Density, band gap and mean nearest-neighbour distance of crystals of space group Cm that contain sulfur

Below are the density, band gap and mean nearest-neighbour distance of 9 crystals of space group Cm that contain sulfur. The calculations used r2SCAN as implemented in VASP 6.6.1. The column for mean atomic mass comes from the formula, not from the calculations.

```
crystal,density (g/cm³),band gap (eV),mean nearest-neighbour distance (Å),mean atomic mass (u)
Mg3ZnS4,2.536,3.5,2.3918,33.32
Zr2V2SeS7,3.806,0.0,2.3999,48.98
Zn4SeS3,4.465,2.4,2.3430,54.58
Hf2Sn2S5O3,5.845,0.8,2.1946,66.89
Hf2Sn2SeS7,5.209,0.6,2.5532,74.82
Ag2HgSiTe3S,6.075,0.6,2.4603,107.41
Hg5Se2S3,7.585,0.0,2.5874,125.71
Hf5Se3S,10.370,0.0,2.6885,129.05
Pb6TeSe3S2,7.572,0.7,2.9130,139.32
```

Of all entries, Pb6TeSe3S2 has the largest mean nearest-neighbour distance (2.9130 Å) and Hf2Sn2S5O3 the smallest mean nearest-neighbour distance (2.1946 Å). There is a tendency for the mean nearest-neighbour distance to be larger when the mean atomic mass is higher. The tendency does not hold for Hf2Sn2S5O3 and Mg3ZnS4. Although Hf2Sn2S5O3 has a higher mean atomic mass (66.89 u against 33.32 u), its mean nearest-neighbour distance of 2.1946 Å is smaller than the 2.3918 Å of Mg3ZnS4.